The table below lists the mean nearest-neighbour distance and surface energy of 13 films that contain scandium, as calculated with MACE-MPA-0 in MACE.

```
crystal            crystal structure    film  mean nearest-neighbour distance (Å)  surface energy (J/m²)
ScNbGa2(110)                  P4/mmm   4.1 Å                               2.7590                   1.16
ScTaPd2Sn2(11-20)                R3m   8.9 Å                               2.6588                   1.22
ScNbSiGe(010)                 Pmc2_1  15.5 Å                               2.5815                   1.80
ScTaFe(110)                     Fmmm   6.8 Å                               2.5089                   1.87
Na3ScCl6(010)                 P2_1/c   3.6 Å                               2.5076                   0.33
Sc2Ni2Sn(100)                 P4/mbm   3.6 Å                               2.4817                   1.30
ScN(110)                   rock salt  15.8 Å                               2.1582                   2.55
ScGaN2(11-20)                   R-3m   7.8 Å                               2.0772                   1.90
Sc2GaN3(001)                  I4/mmm   6.6 Å                               2.0463                   1.10
La2ScAlO6(11-20)                 R-3  11.1 Å                               2.0141                   1.01
ScZnGaO4(11-20)                  R3m   4.9 Å                               1.9321                   1.14
ScGaCu2O4(11-20)               P-3m1   7.7 Å                               1.8954                   0.91
ScAl2GaN4(010)                    Cm   8.1 Å                               1.8929                   1.54
```

No clear relation between surface energy and mean nearest-neighbour distance is apparent in this table. Despite closely similar values of surface energy (1.16 J/m² for ScNbGa2(110), 1.14 J/m² for ScZnGaO4(11-20)), the mean nearest-neighbour distance is 2.7590 Å for ScNbGa2(110) and 1.9321 Å for ScZnGaO4(11-20). At 2.7590 Å, the mean nearest-neighbour distance of ScNbGa2(110) is the largest in this set. That of ScAl2GaN4(010), at 1.8929 Å, is the smallest.